The table below lists the outward shift of the neighbours and maximum shift of a host atom of 10 point defects in crystals that contain iron, as calculated with EAM in LAMMPS.

| crystal | crystal structure | defect | mean outward shift of neighbours (Å) | max. shift of a host atom (Å) |
|---|---|---|---|---|
| FeNi | R-3m | Ni-on-Fe antisite, cell of 32 atoms | -0.007 | 0.02 |
| Fe4Co3Ni | I4/mmm | Co vacancy (site 1 of 2), cell of 31 atoms | -0.075 | 0.09 |
| Fe2Co3Ni3 | P4mm | Co-on-Fe antisite (next to 8 Co and 4 Ni), cell of 32 atoms | 0.001 | 0.00 |
| Fe7Co | I4/mmm | Fe vacancy (site 1 of 3), −2.4% biaxial strain in the (001) plane, cell of 31 atoms | -0.067 | 0.07 |
| FeCo2Ni4Pt | P-4m2 | Pt vacancy, cell of 31 atoms | -0.057 | 0.06 |
| FePd | P4/mmm | Fe vacancy, +1.2% biaxial strain in the (001) plane, cell of 31 atoms | -0.013 | 0.06 |
| FeNi6Pt | P4/mmm | Fe vacancy, cell of 31 atoms | -0.030 | 0.04 |
| ZrFe2 | cubic Laves | Fe vacancy, cell of 23 atoms | -0.052 | 0.06 |
| FeNi2Pd | P4/mmm | Ni-on-Pd antisite, cell of 32 atoms | -0.040 | 0.05 |
| Fe2CoNi5 | Pmmm | Fe-on-Co antisite, cell of 32 atoms | -0.001 | 0.00 |

The mean maximum shift of a host atom is 0.04 Å for the 7 crystals that contain nickel and 0.06 Å for the rest of the table. Crystals with a larger maximum shift of a host atom mostly have a smaller outward shift of the neighbours. The tendency has exceptions. One is the Fe vacancy in FePd, which has a larger maximum shift of a host atom than the Ni-on-Pd antisite in FeNi2Pd (0.06 Å against 0.05 Å) but an outward shift of the neighbours of -0.013 Å, larger than the -0.040 Å of the Ni-on-Pd antisite in FeNi2Pd.